Results for magnesium vacancies: maximum shift of a host atom, outward shift of the neighbours and defect formation energy

For 10 magnesium vacancies, the maximum shift of a host atom, outward shift of the neighbours and defect formation energy were calculated with PBEsol using the unnamed plane-wave code, and the results are collected in the table below.

```
crystal      crystal structure                                                                  defect  max. shift of a host atom (Å)  mean outward shift of neighbours (Å)  defect formation energy (eV)
Mg3Zn5O8                  P3m1                              Mg vacancy (site 3 of 3), cell of 47 atoms                            0.3                                 0.235                         8.458
MgZn2O3                 P6_3mc                                            Mg vacancy, cell of 47 atoms                            0.2                                 0.199                         8.246
MgZnO2                    R-3m  Mg vacancy, −1.5% biaxial strain in the (0001) plane, cell of 27 atoms                            0.2                                 0.169                         7.098
Mg5ZnO6                   Amm2                              Mg vacancy (site 2 of 5), cell of 47 atoms                            0.2                                 0.165                         8.105
MgTa2O6                 Pmn2_1                                            Mg vacancy, cell of 35 atoms                            0.2                                 0.134                         8.108
Mg6ZnCrO8               P4/mmm                              Mg vacancy (site 2 of 3), cell of 31 atoms                            0.1                                 0.117                         2.030
NaMgAs                  P4/nmm                                            Mg vacancy, cell of 47 atoms                            0.2                                 0.104                         3.077
MgI2                         –                                     Mg vacancy, sheet, cell of 35 atoms                            0.1                                 0.051                         1.256
MgSc                 CsCl type                                            Mg vacancy, cell of 31 atoms                            0.1                                −0.078                         1.767
Mg3Cd3Te2S4                 Pm                              Mg vacancy (site 1 of 3), cell of 23 atoms                            0.6                                −0.094                         4.451
```

The outward shift of the neighbours and the defect formation energy broadly move together: crystals with a larger outward shift of the neighbours mostly show a higher defect formation energy. The Mg vacancy in MgZnO2 and the Mg vacancy in MgTa2O6 go against this tendency. The Mg vacancy in MgZnO2 has the larger outward shift of the neighbours (0.169 Å against 0.134 Å), yet its defect formation energy is lower (7.098 eV against 8.108 eV). The mean outward shift of the neighbours is 0.170 Å among the 6 crystals that contain oxygen and −0.004 Å among the rest. In terms of outward shift of the neighbours, the extremes are the Mg vacancy in Mg3Zn5O8 (0.235 Å) and the Mg vacancy in Mg3Cd3Te2S4 (−0.094 Å). Only neutral defects are considered, and atoms added or removed are exchanged with the pure elements.